Exercise: densities of states near the Fermi level for a set of crystals that contain palladium

Consider the following 19 crystals that contain palladium. Their densities of states near the Fermi level were calculated using FLEUR at the PBE level, and the results are given in the table. Before these calculations were made, each structure was relaxed using LDA. The mean atomic mass column is obtained from the formula alone, not from the computed results.

| crystal | structure | DOS within 0.2 eV of the Fermi level (states/eV per atom) | mean atomic mass (u) |
|---|---|---|---|
| Pd3PbS4 | Pmmm | 0.350 | 82 |
| NiPdSiGe | Pmn2_1 | 0.264 | 66 |
| PdPt3Si4 | Pm | 0.230 | 100 |
| Ag2PdSn | Pmmn | 0.328 | 110 |
| Fe4Co3Pd | Im-3m | 1.011 | 63 |
| MnPd | CsCl type | 0.578 | 81 |
| ScHgPd2 | Heusler | 0.597 | 115 |
| Al2PdSi2 | P-3m1 | 0.303 | 43 |
| LaPd2As2 | I4/mmm | 0.307 | 100 |
| PdSb | NiAs type | 0.425 | 114 |
| Co2Pd | CdI2 type | 0.806 | 75 |
| CdNiPd2 | Pmm2 | 0.942 | 96 |
| HgPd2Sb | Heusler | 0.349 | 134 |
| Li2AgPd | Heusler | 0.220 | 57 |
| ZnPd | R-3m | 0.366 | 86 |
| Mn2CoPd | Pmmm | 1.463 | 69 |
| Mn3Pd | Pmm2 | 1.249 | 68 |
| LiCdAu2Pd4 | Pmmm | 0.401 | 117 |
| Co2PdSi6 | P-3m1 | 0.260 | 44 |

The density of states near the Fermi level does not follow the mean atomic mass in any obvious way here. The highest density of states near the Fermi level in the table belongs to Mn2CoPd, at 1.463 states/eV per atom, and the lowest to Li2AgPd, at 0.220 states/eV per atom.